## The change in volume per atom and maximum gap near the Fermi level of point defects in crystals that contain oxygen

The values in the table are the change in volume per atom and maximum gap near the Fermi level of 12 point defects in crystals that contain oxygen, each calculated with PBEsol in the unnamed plane-wave code.

| crystal | crystal structure | defect | change in volume (%) | max. gap near the Fermi level (eV) |
|---|---|---|---|---|
| BaTiO3 | P4mm | Ge-doped, cell of 30 atoms | 10.6 | 1.4 |
| Ba3Nb2O8 | R-3m | 12.5% S | 9.9 | 3.7 |
| In2Si2O7 | C2/m | 12.5% Nb | 3.5 | 2.6 |
| Mg4ZnO5 | Immm | F-doped, cell of 50 atoms | 1.9 | 2.9 |
| ScGaO3 | R3c | 12.5% Sn | 1.4 | 3.0 |
| MgSiO3 | Cmcm | B-doped, cell of 60 atoms | 1.0 | 4.5 |
| Al3GaO6 | Cm | Si-doped, cell of 30 atoms | 0.9 | 3.5 |
| Bi2S3O12 | C2/c | Ti-doped, cell of 34 atoms | 0.5 | 2.8 |
| KNbO3 | Amm2 | Sn-doped, cell of 40 atoms | 0.4 | 2.2 |
| CaV2O6 | C2/m | Se-doped, cell of 54 atoms | -0.5 | 1.7 |
| K2Ag2SiGeO6 | C2 | Zn-doped, cell of 36 atoms | -0.9 | 1.1 |
| ScNbO4 | P2/c | Ge-doped, cell of 48 atoms | -0.9 | 3.4 |

No clear link between the change in volume per atom and the maximum gap near the Fermi level emerged from these values.